Listed here are 15 films with (110) faces together with their work function and mean nearest-neighbour distance, each obtained from a PBE calculation in CP2K.

```
crystal        crystal structure                     film  work function (eV)  mean nearest-neighbour distance (Å)
NbC(110)             zinc blende                    3.4 Å               4.269                                 2.01
NbWO2(110)                     –    8 Å, W at the surface               4.425                                 2.08
ScInN2(110)               P4/mmm                    4.6 Å               3.920                                 2.20
HfC(110)                       –  14 Å, Hf at the surface               3.523                                 2.25
Cd3Hg2O5(110)                  –   8 Å, Hg at the surface               5.410                                 2.33
In3B2P5(110)                   –   10 Å, B at the surface               5.708                                 2.39
LuNiP(110)          half-Heusler                    6.1 Å               3.522                                 2.46
ZnNi(110)                 P4/mmm                    5.8 Å               4.523                                 2.48
Al4Ni(110)                  I4/m                   13.0 Å               4.356                                 2.52
WGe2(110)                 I4/mmm                    7.0 Å               4.359                                 2.60
TiTaRu2(110)              P4/mmm                    8.8 Å               4.641                                 2.63
TaNbMo2(110)             Heusler                    4.5 Å               4.451                                 2.65
LaPtGe(110)               I4_1md                    6.1 Å               3.447                                 2.66
Mo(110)                      bcc                   11.1 Å               3.935                                 2.67
LiPb(110)              CsCl type                   12.6 Å               3.809                                 3.09
```

LiPb(110) shows the largest mean nearest-neighbour distance in the table (3.09 Å), while the smallest belongs to NbC(110) (2.01 Å). In this table, the mean nearest-neighbour distance and the work function show no clear relation to each other. Although their mean nearest-neighbour distances are close (2.63 Å for TiTaRu2(110), 2.66 Å for LaPtGe(110)), the work functions of TiTaRu2(110) and LaPtGe(110) differ clearly: 4.641 eV against 3.447 eV.